Table: effective electron mass and effective hole mass for crystals that contain gallium

For 11 crystals that contain gallium, the effective electron mass and effective hole mass were calculated with r2SCAN using VASP. The results are given in the table below. Before these calculations, each structure was relaxed with PBE. The mean atomic mass is listed for reference. It was not computed. It is fixed by the formula.

<table>
<tr><th>crystal</th><th>structure</th><th>electron mass (mₑ)</th><th>mean atomic mass (u)</th><th>hole mass (mₑ)</th></tr>
<tr><td>CrGaO3</td><td>R3c</td><td>1.703</td><td>33.9</td><td>2.95</td></tr>
<tr><td>Ga2InBiO6</td><td>R-3</td><td>0.691</td><td>55.9</td><td>2.22</td></tr>
<tr><td>Y2AlGaO6</td><td>R-3</td><td>0.583</td><td>37.1</td><td>1.10</td></tr>
<tr><td>LaLuGa2O6</td><td>P4/mmm</td><td>0.569</td><td>54.9</td><td>0.89</td></tr>
<tr><td>ScGaN2</td><td>R-3m</td><td>0.530</td><td>35.7</td><td>0.63</td></tr>
<tr><td>AlGaBN3</td><td>P3m1</td><td>0.354</td><td>24.9</td><td>0.67</td></tr>
<tr><td>Sc2GaInO6</td><td>P-3m1</td><td>0.307</td><td>37.0</td><td>0.75</td></tr>
<tr><td>AlGaIn2O6</td><td>Cm</td><td>0.235</td><td>42.2</td><td>2.83</td></tr>
<tr><td>Ga2AsP</td><td>P3m1</td><td>0.136</td><td>61.3</td><td>0.18</td></tr>
<tr><td>Al2Ga2SbAs3</td><td>Pm</td><td>0.077</td><td>67.5</td><td>0.14</td></tr>
<tr><td>Al2Ga2InSb5</td><td>Cm</td><td>0.041</td><td>91.7</td><td>0.10</td></tr>
</table>

Which crystal has the largest effective hole mass? It is CrGaO3, at 2.95 mₑ. The smallest belongs to Al2Ga2InSb5, at 0.10 mₑ. A rough rule holds in this set. A larger effective hole mass tends to come with a larger effective electron mass. Treat it as a tendency only.

Not every pair follows the trend. For AlGaIn2O6 the effective hole mass is 2.83 mₑ and the effective electron mass is 0.235 mₑ. For LaLuGa2O6 they are 0.89 mₑ and 0.569 mₑ. So AlGaIn2O6 has the larger effective hole mass, but its effective electron mass is smaller. The mean effective hole mass is 1.79 mₑ for the 6 crystals that contain oxygen. It is 0.34 mₑ for the others in the table.